Entries: 8 point defects in crystals that contain arsenic. For each, density of states near the Fermi level and maximum atomic spin moment as calculated with PBE (Quantum ESPRESSO 7.5).

| crystal | crystal structure | defect | DOS within 0.4 eV of the Fermi level (states/eV per atom) | max. spin moment of an atom (μB) |
|---|---|---|---|---|
| BaCo2As2 | I4/mmm | 25% Zn | 0.8 | 0.68 |
| Li2Fe2AsP | P4mm | O-doped, cell of 24 atoms | 0.5 | 1.00 |
| CrNiAs | P-62m | Zn-doped, cell of 27 atoms | 0.6 | 3.00 |
| MnPdAs | P-62m | As vacancy (next to 3 Mn and 6 Pd), cell of 26 atoms | 0.5 | 3.90 |
| AlGaAsN | R3m | Fe-doped, cell of 28 atoms | 0.2 | 1.30 |
| SrCo2As2 | I4/mmm | Pt-doped, cell of 25 atoms | 0.7 | 0.69 |
| CaCo2As2 | I4/mmm | Co vacancy, cell of 24 atoms | 0.7 | 0.75 |
| Al2Ga2AsN3 | P3m1 | Fe-doped, cell of 32 atoms | 0.2 | 3.05 |

Where the density of states near the Fermi level is higher, the maximum atomic spin moment is mostly smaller. The As vacancy in MnPdAs vs Fe-doped AlGaAsN: the density of states near the Fermi level of the As vacancy in MnPdAs is higher (0.5 states/eV per atom vs 0.2 states/eV per atom), its maximum atomic spin moment larger (3.90 μB vs 1.30 μB). Contrary to the trend. Crystals that contain cobalt: 3, mean density of states near the Fermi level 0.7 states/eV per atom. All others: mean 0.4 states/eV per atom.